This entry gives elastic constant C13, maximum zone-centre phonon frequency without LO shift and elastic constant C44 for 10 crystals that contain gold. The values come from PET-OMat-S calculations in UPET 0.3.1.

\begin{tabular}{lrrrr}
\hline
crystal & structure & C13 (GPa) & max. phonon at Γ, no LO shift (cm⁻¹) & C44 (GPa) \\
\hline
Li4InAuPb2 & R-3m & 21.0 & 312.98 & 12 \\
LiAu2H6 & P321 & 29.2 & 1279.34 & 27 \\
La2CuAu & P4/mmm & 41.6 & 108.16 & 18 \\
GaAuTe2 & R-3m & 44.1 & 122.00 & 32 \\
AuSnTeSe & R3m & 44.3 & 133.48 & 12 \\
In2Ag3Au3 & P-6m2 & 74.3 & 147.38 & 25 \\
Au3Pd3Sn2 & R-3m & 81.7 & 169.91 & 9 \\
ThAl2Au2 & P4/nmm & 89.2 & 332.47 & 58 \\
HfAu3 & R-3m & 117.1 & 132.98 & 39 \\
V2FeAu & P4/mmm & 138.4 & 256.03 & 63 \\
\hline
\end{tabular}

The highest maximum zone-centre phonon frequency without LO shift is that of LiAu2H6, at 1279.34 cm⁻¹. The lowest maximum zone-centre phonon frequency without LO shift is that of La2CuAu, at 108.16 cm⁻¹. The elastic constant C44 does not follow the maximum zone-centre phonon frequency without LO shift in any clear way in these data. Similar maximum zone-centre phonon frequency without LO shift does not mean similar elastic constant C44 here. AuSnTeSe and HfAu3 have 133.48 cm⁻¹ and 132.98 cm⁻¹, but 12 GPa and 39 GPa.